## Crystals of three elements: effective electron mass, density, effective hole mass and band gap

Below are effective electron mass, density, effective hole mass and band gap of 14 crystals of three elements. All values were calculated with PBE in VASP 6.6.1.

```
crystal           electron mass (mₑ)  density (g/cm³)  hole mass (mₑ)  band gap (eV)
Ga6As5P (Cm)                    0.02             4.91            0.06          0.369
Al2AsP (P2_13)                  0.10             3.27            0.21          0.696
Zn3CdSe4 (R3m)                  0.08             5.16            0.24          0.728
Al2InP3 (P3m1)                  0.36             3.21            0.30          1.347
LiBiTe2 (R3m)                   0.45             5.03            0.38          0.724
ZrHf3S8 (Pmm2)                  0.50             5.95            0.39          0.748
Sr2ZnS3 (Pnma)                  0.37             3.88            0.63          2.432
CsNaI2 (P-3m1)                  0.32             3.68            1.04          3.536
LuScO3 (R3)                     4.32             6.88            1.32          4.348
HfTiO4 (Pnc2)                   1.97             6.98            1.51          3.102
Zr3GeO8 (Immm)                  0.66             5.35            1.88          2.079
Rb5AgSe3 (P-62m)                0.26             3.34            2.68          0.852
TaVO5 (Pmm2)                    2.38             5.55            2.79          0.887
Al4SiO8 (C2/m)                  0.39             3.44            4.45          4.477
```

Of all entries, LuScO3 has the largest effective electron mass, 4.32 mₑ, and Ga6As5P the smallest effective electron mass, 0.02 mₑ. On the whole, effective electron mass follows density: the higher the density, the larger the effective electron mass, with exceptions. Compare Ga6As5P and Al2InP3. Ga6As5P has a higher density (4.91 g/cm³ vs 3.21 g/cm³), but its effective electron mass is smaller: 0.02 mₑ vs 0.36 mₑ. PBE usually gives volumes slightly larger than measured, and so densities slightly too low.